## Computed distance to the site's neighbours and change in volume per atom for a set of zinc-doped crystals

Each of the 12 zinc-doped crystals in this table has its distance to the site's neighbours and change in volume per atom from a PBEsol calculation run in Quantum ESPRESSO.

```
crystal   crystal structure                      defect  mean distance to neighbours (Å)  change in volume (%)
GaIn5N6                P3m1  Zn-doped, cell of 36 atoms                             2.03                 -1.50
Cu                      fcc  Zn-doped, cell of 27 atoms                             2.53                  0.56
Sc3InN4                R-3m  Zn-doped, cell of 32 atoms                             2.28                 -1.20
CdS                wurtzite  Zn-doped, cell of 36 atoms                             2.35                 -1.37
GaInTe2                R-3m  Zn-doped, cell of 28 atoms                             2.90                 -1.90
AlBPN                  P3m1  Zn-doped, cell of 36 atoms                             1.97                  2.48
GaAlN2               Pmn2_1  Zn-doped, cell of 32 atoms                             2.00                  0.20
InN             zinc blende  Zn-doped, cell of 32 atoms                             2.05                 -1.55
HgTe            zinc blende  Zn-doped, cell of 32 atoms                             2.66                 -1.32
GaInN2                  R3m  Zn-doped, cell of 28 atoms                             2.00                 -2.13
Ni3Pb2S2               R-3m  Zn-doped, cell of 28 atoms                             2.25                  1.91
SrMnSbF              P4/nmm  Zn-doped, cell of 32 atoms                             2.85                  0.31
```

At the top stands Zn-doped AlBPN, whose change in volume per atom of 2.48 % is the largest in the table. At the other end lies Zn-doped GaInN2, at -2.13 %. As far as this table goes, distance to the site's neighbours and change in volume per atom appear unrelated. A close match in distance to the site's neighbours does not guarantee one in change in volume per atom. Zn-doped AlBPN (1.97 Å) and Zn-doped GaAlN2 (2.00 Å) show this, with changes in volume per atom of 2.48 % and 0.20 %. Averaged over the 5 crystals that contain indium, the change in volume per atom comes to -1.66 %. For the others it is 0.40 %.